Let's look at 8 crystals of space group Cm. We use UPET with PET-OMAD-S to calculate their mean nearest-neighbour distance, shear modulus and bulk modulus, and the table sums them up. Unlike the other columns, the mean atomic mass follows from the formula rather than from the calculations.

| crystal | mean nearest-neighbour distance (Å) | shear modulus (GPa) | bulk modulus (GPa) | mean atomic mass (u) |
|---|---|---|---|---|
| Ga2InBi2As | 2.59 | 18.8 | 43.10 | 124.5 |
| Ba3Pd6Sb2AsP3 | 2.66 | 26.3 | 57.48 | 97.5 |
| Al3Ga2In4Sb3As6 | 2.54 | 25.9 | 53.36 | 83.0 |
| ZrHfV4 | 2.65 | 6.0 | 132.04 | 78.9 |
| Al5Sb4As | 2.60 | 29.9 | 54.00 | 69.7 |
| V2W2BC3 | 2.00 | 126.0 | 322.11 | 64.6 |
| Al2Ga2SbAsP2 | 2.41 | 35.7 | 67.47 | 56.5 |
| Al2Ga2SbN3 | 1.98 | 41.1 | 84.97 | 44.6 |

If we scan the mean nearest-neighbour distance column, Ba3Pd6Sb2AsP3 comes out on top and Al2Ga2SbN3 ends up at the bottom. When the mean nearest-neighbour distance goes up, the shear modulus mostly goes down. Ba3Pd6Sb2AsP3 breaks this: its mean nearest-neighbour distance is 2.66 Å against 2.59 Å for Ga2InBi2As, so it has the larger mean nearest-neighbour distance, yet its shear modulus of 26.3 GPa is higher than the 18.8 GPa of Ga2InBi2As. Now look at Al5Sb4As and Al3Ga2In4Sb3As6, which give another exception. The mean nearest-neighbour distance of Al5Sb4As is larger (2.60 Å versus 2.54 Å), but its shear modulus comes out higher than that of Al3Ga2In4Sb3As6 (29.9 GPa versus 25.9 GPa). For V2W2BC3 we find a mean nearest-neighbour distance of 2.00 Å and a shear modulus of 126.0 GPa. For Al2Ga2SbN3 the mean nearest-neighbour distance is about the same, 1.98 Å, but the shear modulus is clearly different, 41.1 GPa.

Keep in mind that calculations like these cannot show whether every one of these crystals can be made. Some exist only on paper.